**The minimum direct gaps of crystals that contain gallium, as calculated**

For 15 crystals that contain gallium, I calculated the minimum direct gaps with PBE in VASP 6.6.1, and the results are in the table below. Before these calculations, I relaxed the structures with LDA. Keep in mind that the mean atomic mass comes from the formula, not from the calculations.

| crystal | structure | minimum direct gap (eV) | mean atomic mass (u) |
|---|---|---|---|
| GaInN2 | Pmn2_1 | 0.6 | 53.1 |
| GaInP2 | Pmn2_1 | 1.1 | 61.6 |
| Ga2BP3 | Cc | 1.5 | 40.5 |
| GaAlSb2 | R3m | 0.5 | 85.1 |
| GaAlAs2 | Cm | 1.1 | 61.6 |
| Ga2InP3 | Cc | 1.5 | 57.9 |
| Cs2Ga2Br3F3 | R3m | 2.9 | 70.2 |
| Ba2ScGaO4F2 | I4/mmm | 3.7 | 49.1 |
| Ga3AsP2 | I-4m2 | 1.5 | 57.7 |
| Sc3GaO6 | R3 | 4.6 | 30.1 |
| Ga2S3 | Imm2 | 1.6 | 47.1 |
| AlGaO3 | C2/m | 3.5 | 28.9 |
| Ga2AsP | P3m1 | 0.8 | 61.3 |
| Ba2GaInO4F2 | I4/mmm | 1.6 | 56.1 |
| RbGaF4 | I-4m2 | 5.3 | 38.5 |

There is a tendency for a larger minimum direct gap to come with a lower mean atomic mass. Against this, Cs2Ga2Br3F3 has a larger minimum direct gap than GaInN2 (2.9 eV against 0.6 eV), while its mean atomic mass is higher: 70.2 u against 53.1 u. RbGaF4 has the largest minimum direct gap in the table, at 5.3 eV, and GaAlSb2 the smallest, at 0.5 eV. Averaged over the 4 crystals that contain fluorine, the minimum direct gap comes to 3.4 eV. For the rest it is 1.7 eV.